VASP was used with PBE for all entries. The table holds minimum direct gap, formation energy and volume per atom. It covers 6 crystals of space group P3m1 that contain arsenic.

```
crystal    minimum direct gap (eV)  formation energy (eV/atom)  volume per atom (Å³)
Ga3AsP2                      0.940                       −0.39                 21.77
AgBiAsI                      0.583                       −0.14                 29.75
AlGa2As2P                    0.768                       −0.41                 22.70
K2Sn2SbAs                    0.397                       −0.36                 35.33
ScAl2BAs4                    0.240                       −0.24                 22.30
Al6AsP5                      1.936                       −0.60                 21.28
```

AgBiAsI has the highest formation energy in the table, at −0.14 eV/atom. Al6AsP5 has the lowest, at −0.60 eV/atom. There is an inverse trend here. Where the formation energy is higher, the minimum direct gap is mostly smaller.

An exception is Ga3AsP2 compared with AlGa2As2P. Its formation energy is higher: −0.39 eV/atom versus −0.41 eV/atom. Its minimum direct gap is larger: 0.940 eV versus 0.768 eV. Consider the crystals that contain phosphorus. There are 3 of them. On average their formation energy is −0.47 eV/atom, against −0.25 eV/atom for the others.

Volumes from PBE tend to be a little too large. Densities are then a little too low.